Here we compare 7 crystals that contain tantalum. For each, the table gives the bulk modulus, shear modulus and formation energy. These were calculated with optB88-vdW, using VASP 6.6.1.

| crystal | structure | bulk modulus (GPa) | shear modulus (GPa) | formation energy (eV/atom) |
|---|---|---|---|---|
| TaAlRu2 | Heusler | 243.2 | 129.0 | -0.7253 |
| TaMo | CsCl type | 233.5 | 82.6 | -0.1897 |
| TaC | zinc blende | 225.6 | 82.0 | -0.1871 |
| TaNbW2 | Heusler | 244.7 | 80.2 | -0.0803 |
| TaW2Mo | Heusler | 267.3 | 110.4 | -0.0786 |
| TiTaW2 | Heusler | 221.2 | 58.8 | -0.0360 |
| Ta3In | P4/mmm | 155.3 | 71.4 | 0.0692 |

The formation energy is highest for Ta3In (0.0692 eV/atom). It is lowest for TaAlRu2 (-0.7253 eV/atom). The formation energy and the shear modulus tend to move in opposite directions. A higher formation energy mostly comes with a lower shear modulus. An exception appears with TaW2Mo and TaC. Of the two, TaW2Mo has the higher formation energy: -0.0786 eV/atom versus -0.1871 eV/atom. Its shear modulus, however, is higher: 110.4 GPa versus 82.0 GPa.